# Computed minimum direct gaps for crystals of space group P3m1

The table below holds the minimum direct gaps of 11 crystals of space group P3m1, obtained from LAK calculations performed in VASP. These calculations start from structures relaxed with r2SCAN. Unlike the other columns, the mean atomic mass comes directly from the formula, not from the calculations.

\begin{tabular}{lrr}
\hline
crystal & mean atomic mass (u) & minimum direct gap (eV) \\
\hline
Al5InSb6 & 81.69 & 1.10 \\
Ga5InN6 & 45.62 & 1.50 \\
Al5InP6 & 36.30 & 2.52 \\
YSc3In4N8 & 49.69 & 1.57 \\
Ga3SbP2 & 65.48 & 0.42 \\
GaAlN2 & 31.18 & 3.47 \\
Al5InSb4As2 & 73.88 & 0.97 \\
Al5InAs6 & 58.27 & 1.87 \\
Si3Ge5 & 55.93 & 1.02 \\
Al5InN6 & 27.81 & 2.15 \\
Ga5InSbAs5 & 79.98 & 0.37 \\
\hline
\end{tabular}

Crystals with a larger minimum direct gap tend to have a lower mean atomic mass. Al5InSb6 departs from this trend: its minimum direct gap of 1.10 eV exceeds the 0.42 eV of Ga3SbP2, yet its mean atomic mass of 81.69 u is higher than the 65.48 u of Ga3SbP2.

GaAlN2 has the largest minimum direct gap in the table at 3.47 eV, while Ga5InSbAs5 has the smallest at 0.37 eV. The minimum direct gap shows no steady trend as one element descends its group: Al5InN6 2.15 eV, Al5InP6 2.52 eV, Al5InAs6 1.87 eV, Al5InSb6 1.10 eV. The mean minimum direct gap is 0.71 eV among the 4 crystals that contain antimony and 2.01 eV among the others.